The values in the table are not measured but calculated: mean nearest-neighbour distance and work function for 7 sheets that contain palladium, obtained with PBE in VASP 6.6.1.

| crystal | mean nearest-neighbour distance (Å) | work function (eV) |
|---|---|---|
| TaNbPdTe6 | 2.7347 | 4.67 |
| AlPd4RuI2 | 2.7273 | 4.78 |
| TaNbPdSe6 | 2.5470 | 5.13 |
| Nb2PdSe6 | 2.5468 | 5.17 |
| Ta2PdSe2S4 | 2.4503 | 5.49 |
| Nb2PdSe2S4 | 2.4484 | 5.60 |
| V2PdSe2S4 | 2.3960 | 5.60 |

The 3 crystals that contain sulfur have a mean work function of 5.56 eV. The others have a mean of 4.94 eV. Here the work function and the mean nearest-neighbour distance tend to move in opposite directions.